Calculated minimum optical phonon frequency, maximum zone-centre phonon frequency without LO shift, formation energy and mean nearest-neighbour distance of crystals of space group Amm2

The calculations used MACE-MPA-0 in MACE and cover 9 crystals of space group Amm2. For each, the table gives the minimum optical phonon frequency, maximum zone-centre phonon frequency without LO shift, formation energy and mean nearest-neighbour distance.

| crystal | min. optical phonon at Γ (cm⁻¹) | max. phonon at Γ, no LO shift (cm⁻¹) | formation energy (eV/atom) | mean nearest-neighbour distance (Å) |
|---|---|---|---|---|
| La4Se3S2O2 | -115 | 378 | -2.24 | 2.6030 |
| NaLaTi2S6 | -57 | 371 | -1.38 | 2.4384 |
| Hf2TlSbO6 | -53 | 698 | -2.63 | 2.1210 |
| ScNbSn2O6 | 56 | 682 | -2.39 | 2.0093 |
| NiPtGe | 57 | 262 | -0.34 | 2.4052 |
| Mn5Ir2Mo | 72 | 203 | -0.14 | 2.5408 |
| Li4Fe4As3P | 81 | 343 | -0.50 | 2.4047 |
| TaReW | 86 | 188 | -0.14 | 2.7505 |
| Ta2NbN3 | 104 | 527 | -1.09 | 2.2164 |

A mean formation energy of -2.42 eV/atom is found for the 3 crystals that contain oxygen, while the other crystals average -0.60 eV/atom. A higher formation energy generally goes with a lower maximum zone-centre phonon frequency without LO shift, although not in every case. Ta2NbN3 and La4Se3S2O2 run against this tendency. Ta2NbN3 has the higher formation energy of the two (-1.09 eV/atom against -2.24 eV/atom), yet its maximum zone-centre phonon frequency without LO shift is higher (527 cm⁻¹ against 378 cm⁻¹). In the table, imaginary phonon frequencies are listed as negative values. Their presence means that the structure is unstable in the given arrangement.